Here we compare 15 crystals that contain arsenic by their formation energy, mean nearest-neighbour distance and density. All values come from calculations with PBE in Quantum ESPRESSO 7.5.

```
crystal,structure,formation energy (eV/atom),mean nearest-neighbour distance (Å),density (g/cm³)
Al3SbAs2,P3m1,-0.3504,2.515,3.8
MnAuAs,P4/nmm,0.0565,2.598,10.1
Al2Sb4As3P3,P3m1,-0.0026,2.554,3.8
Al2AsP,P4/mmm,-0.2549,2.590,3.8
AlGaIn2As4,P3m1,-0.2918,2.553,4.9
Li2BiAsF12,P-1,-2.2372,1.920,3.8
GaIn3Sb2As2,R3m,-0.1746,2.688,5.3
Al4Sb3As,Amm2,-0.2287,2.597,4.0
Al3As2N,I-4m2,-0.4812,2.233,3.7
Ag6AsNO8,P23,-0.2487,1.870,6.3
FeAgAs,P4/nmm,0.0272,2.450,8.5
B3SbAsN,P3m1,0.5160,1.885,5.2
Al5As2PN2,R3m,-0.4877,2.141,3.3
Ca2AsF,R-3m,-1.9705,2.834,3.2
Al2Ga2InAs2P3,Cm,-0.4243,2.419,4.0
```

In most cases, a crystal with a higher formation energy also shows a higher density. The tendency does not hold for Al2Sb4As3P3 and AlGaIn2As4. Although Al2Sb4As3P3 has a higher formation energy (-0.0026 eV/atom against -0.2918 eV/atom), its density is lower than that of AlGaIn2As4 (3.8 g/cm³ against 4.9 g/cm³).